Table of elastic constant C12 and mean nearest-neighbour distance for crystals that contain sulfur

The table lists the elastic constant C12 and mean nearest-neighbour distance of 8 crystals that contain sulfur, as calculated with PET-OMAD-S+D3(BJ) in UPET.

| crystal | C12 (GPa) | mean nearest-neighbour distance (Å) |
|---|---|---|
| SrS (rock salt) | 17.25 | 2.95 |
| ScBi2SbS6 (R3m) | 31.21 | 2.65 |
| Sb2Te2S (R3m) | 31.58 | 2.87 |
| Mg6TeSe3S2 (P3m1) | 44.18 | 2.50 |
| CdS (wurtzite) | 58.35 | 2.50 |
| CdS (zinc blende) | 59.39 | 2.50 |
| Be2SeS (I-42d) | 60.78 | 2.11 |
| Cu2S (Pn-3m) | 86.76 | 2.09 |

The mean nearest-neighbour distance mostly decreases as the elastic constant C12 increases. Sb2Te2S does not follow this tendency. Compared with ScBi2SbS6, it has the higher elastic constant C12 (31.58 GPa against 31.21 GPa), but the larger mean nearest-neighbour distance (2.87 Å against 2.65 Å). A mean nearest-neighbour distance of 2.95 Å is calculated for SrS, the largest value in the table. The smallest, 2.09 Å, belongs to Cu2S.